### Computed maximum shift of a host atom and defect formation energy of point defects in crystals that contain tungsten

The table below lists the maximum shift of a host atom and defect formation energy of 9 point defects in crystals that contain tungsten. All values were calculated with rev-vdW-DF2 in VASP.

```
crystal   crystal structure                                               defect  max. shift of a host atom (Å)  defect formation energy (eV)
WTeSe                    Pm  W vacancy (next to 5 Se and 1 Te), cell of 23 atoms                          0.553                           3.5
WSeS                 P6_3mc                         Se vacancy, cell of 23 atoms                          0.081                           2.9
TaW3Se8                Pmm2     Ta-on-W antisite (site 3 of 3), cell of 24 atoms                          0.028                          −0.7
WMoTeSe3               P3m1                   Se-on-W antisite, cell of 24 atoms                          0.367                           3.5
TaWTe4                P-6m2                     O interstitial, cell of 25 atoms                          0.168                          −2.5
NbWS4                  Pmma                          W vacancy, cell of 23 atoms                          0.635                           4.7
NbWTe3S                P3m1                          W vacancy, cell of 23 atoms                          0.175                           3.0
WMoO6                  Amm2                     H interstitial, cell of 33 atoms                          0.599                           0.4
WMo3Te8                Pmm2           Mo vacancy (site 3 of 3), cell of 23 atoms                          0.247                           3.0
```

Broadly, the defect formation energy follows the maximum shift of a host atom: a larger maximum shift of a host atom mostly goes with a higher defect formation energy. Compare the H interstitial in WMoO6 with the W vacancy in NbWTe3S: the maximum shift of a host atom of the H interstitial in WMoO6 is larger (0.599 Å against 0.175 Å), while its defect formation energy is lower (0.4 eV against 3.0 eV). This runs against the tendency. The largest maximum shift of a host atom in the table belongs to the W vacancy in NbWS4 (0.635 Å). The smallest maximum shift of a host atom belongs to the Ta-on-W antisite in TaW3Se8 (0.028 Å).

These energies describe neutral defects, where atoms are exchanged with the pure elements.